Calculated bulk modulus and Young's modulus of crystals that contain gold

The following table contains calculated bulk modulus and Young's modulus for 9 crystals that contain gold. The calculations were done with PET-MAD-S 1.6 in UPET.

```
crystal,bulk modulus (GPa),Young's modulus (GPa)
AuPtSn8 (C222),54.07,58
Sr2AuPd3Ge4 (C222),77.85,81
InCu2Au2Sn (I4mm),96.15,63
AgAu (P4/mmm),104.41,76
In3Au8Pd4Bi (I4/mmm),115.18,52
Zr2TaAu (Ama2),131.11,156
BeAu (CsCl type),139.47,116
BeAu (P2_13),148.32,142
LiCdAu2Pt4 (Pmmm),150.32,117
```

As a rule, though with some exceptions, I find a higher bulk modulus for crystals whose Young's modulus is higher. This does not hold for Sr2AuPd3Ge4 and In3Au8Pd4Bi. Although the Young's modulus of Sr2AuPd3Ge4 is higher (81 GPa compared with 52 GPa), its bulk modulus of 77.85 GPa is lower than the 115.18 GPa of In3Au8Pd4Bi. The lowest bulk modulus in this set is that of AuPtSn8 (54.07 GPa), and the highest is that of LiCdAu2Pt4 (150.32 GPa). These calculations do not show whether all of these crystals can be made. Some of them exist only on paper.